Calculated values of volume per atom, formation energy and density are reported here for 10 crystals of space group Cm. They were obtained with UPET 0.3.1 at the PET-MAD-S 1.6 level. The mean atomic mass is fixed by the chemical formula and is therefore not a result of the calculations.

```
crystal      volume per atom (Å³)  mean atomic mass (u)  formation energy (eV/atom)  density (g/cm³)
GaAlN2                     10.900                  31.2                     −1.1610            4.750
Si4Ge7Sn                   22.843                  61.6                      0.0526            4.480
Ga4As3P                    22.149                  66.8                     −0.4575            5.010
Al2Ga3InAs6                23.759                  69.0                     −0.4683            4.819
Ta3VB4                     10.736                  79.6                     −0.8657           12.316
Si3Sn5                     29.291                  84.7                      0.1651            4.803
Ge2Sn3C                    24.010                  85.6                      0.4238            5.918
Ge2Sn                      27.051                  88.0                      0.0402            5.401
VW2SiGe5                   14.519                  90.0                      0.0002           10.292
Hg3SeS2                    27.316                 124.1                     −0.2325            7.547
```

In most cases, a crystal whose formation energy is higher also has a volume per atom that is larger. A comparison of Si4Ge7Sn and Hg3SeS2 runs against this tendency. Si4Ge7Sn has the higher formation energy of the two (0.0526 eV/atom against −0.2325 eV/atom), while its volume per atom (22.843 Å³) is smaller than that of Hg3SeS2 (27.316 Å³). Ge2Sn3C shows the highest formation energy of all entries, 0.4238 eV/atom. At the other end of the range lies GaAlN2, with −1.1610 eV/atom.